## Table of density, maximum zone-centre phonon frequency without LO shift and mean nearest-neighbour distance for crystals that contain tungsten

This table gives 10 crystals that contain tungsten with their density, maximum zone-centre phonon frequency without LO shift and mean nearest-neighbour distance, calculated in MACE with MACE-MPA-0.

```
crystal,density (g/cm³),"max. phonon at Γ, no LO shift (cm⁻¹)",mean nearest-neighbour distance (Å)
W4Mo3 (I4mm),14.93,206.94,2.67
Hf3WO8 (C2/m),9.24,706.23,2.08
KLaWO4 (I4mm),6.77,581.54,2.15
PtWMoSi3 (Amm2),10.82,302.58,2.59
CoNiWSi6 (P3m1),6.25,391.81,2.33
HfWSi4 (P2/c),8.94,356.80,2.56
MnW3 (R-3m),16.54,213.31,2.70
Re7W3 (P3m1),19.91,157.26,2.74
Ta3Al5W2 (P4/mmm),10.75,287.33,2.78
FeCoW2O8 (P2),7.12,820.13,1.93
```

Crystals with a larger mean nearest-neighbour distance mostly have a lower maximum zone-centre phonon frequency without LO shift, with some exceptions. Ta3Al5W2 and W4Mo3 go against this: Ta3Al5W2 has the larger mean nearest-neighbour distance (2.78 Å against 2.67 Å) but the higher maximum zone-centre phonon frequency without LO shift (287.33 cm⁻¹ against 206.94 cm⁻¹). Crystals that contain oxygen (3 of them) average 702.63 cm⁻¹ in maximum zone-centre phonon frequency without LO shift. The others average 273.72 cm⁻¹.

Calculations like these say nothing on whether all the crystals can be made. Some of them exist only on paper.